This table gives calculated ionisation energy, band gap and electron affinity for 14 sheets that contain selenium. The method is LDA, and the program is PySCF. The crystal structures had been relaxed with PBE+D3(BJ) before these calculations.

```
crystal                               form  ionisation energy (eV)  band gap (eV)  electron affinity (eV)
GeSn3Se8                          2 layers                   6.113            0.2                     5.9
GeSn2Se6                          3 layers                   6.066            0.3                     5.8
ZrSeS                  parallel, S over Zr                   5.955            0.4                     5.6
SnSe2                             4 layers                   5.961            0.4                     5.6
BiSbSe3                           2 layers                   5.552            0.3                     5.2
BiSbTeSe2                     single layer                   5.695            0.8                     4.9
BiSb3Te2Se4                   single layer                   5.656            0.8                     4.9
PtSe2        parallel, Se over a deeper Se                   5.016            0.2                     4.8
Bi4Te4SeS                     single layer                   5.612            0.9                     4.7
Bi2Te2Se           turned 180°, Te over Te                   5.375            0.7                     4.7
BiSbTe2Se                     single layer                   5.370            0.7                     4.6
As2Se3                        single layer                   5.111            0.7                     4.4
MoSe2              turned 180°, Se over Mo                   5.137            1.1                     4.1
WSe2                              5 layers                   4.784            1.0                     3.8
```

The highest ionisation energy belongs to GeSn3Se8 (6.113 eV), the lowest ionisation energy to WSe2 (4.784 eV). In general, the ionisation energy is higher where the electron affinity is larger, though not in every case. Compare PtSe2 with BiSbTe2Se: a larger electron affinity for PtSe2 (4.8 eV against 4.6 eV) comes with a lower ionisation energy (5.016 eV against 5.370 eV). Averaged over the 3 crystals that contain tin, the ionisation energy is 6.047 eV. For the remaining crystals it is 5.388 eV.